Crystals that contain caesium: volume per atom, band gap and density

For 9 crystals that contain caesium, the volume per atom, band gap and density were calculated with PBE+D3(BJ) in CP2K 2026.2, and the results are collected below.

```
crystal              structure  volume per atom (Å³)  band gap (eV)  density (g/cm³)
CsLaNF                     R3m                 22.64          1.705            5.588
CsKF2                   P4/mmm                 24.40          5.017            3.572
Cs2InAgCl6               Fm-3m                 29.22          0.896            3.985
CsSrCl3                   Cmcm                 34.20          5.344            3.174
CsCdBr3       cubic perovskite                 34.20          0.666            4.710
Cs2Pb2Br3Cl3              Fmmm                 39.03          1.789            4.366
Cs2SnI6                  Fm-3m                 44.50          0.000            4.752
Cs6AsP                   P-6m2                 48.14          0.000            3.895
CsKNa2                  P4/mmm                 57.75          0.000            1.567
```

On the whole, the band gap is smaller where the volume per atom is larger, although the rule is not strict. One exception is CsSrCl3, which has a larger volume per atom than CsLaNF (34.20 Å³ against 22.64 Å³) but a larger band gap (5.344 eV against 1.705 eV).